# Calculated mean nearest-neighbour distance and work function of films with (100) faces

The entries of the following table give the mean nearest-neighbour distance and work function of 7 films with (100) faces, as computed with revPBE in SIESTA.

| crystal | crystal structure | film | mean nearest-neighbour distance (Å) | work function (eV) |
|---|---|---|---|---|
| CuAu2Pt3(100) | – | 9 Å, Au at the surface | 2.719 | 4.863 |
| CuAgAuPt3(100) | – | 9 Å, Ag at the surface | 2.713 | 4.369 |
| NiCuAuPt3(100) | – | 9 Å, Ni at the surface | 2.582 | 4.432 |
| LaCuSbO(100) | P4/nmm | 8.2 Å | 2.441 | 2.685 |
| ZrCo2Si2(100) | I4/mmm | 5.6 Å | 2.356 | 4.126 |
| HfNi2Si2(100) | I4/mmm | 3.8 Å | 2.355 | 4.131 |
| InCuAuPt3(100) | – | 9 Å, In at the surface | 2.704 | 4.198 |

The work function and the mean nearest-neighbour distance broadly rise together. Where the work function is larger, the mean nearest-neighbour distance is usually larger too. The trend does not hold for every pair. For HfNi2Si2(100) the work function is 4.131 eV, larger than the 2.685 eV of LaCuSbO(100), but the mean nearest-neighbour distance of HfNi2Si2(100) is 2.355 Å, which is smaller than the 2.441 Å found for LaCuSbO(100).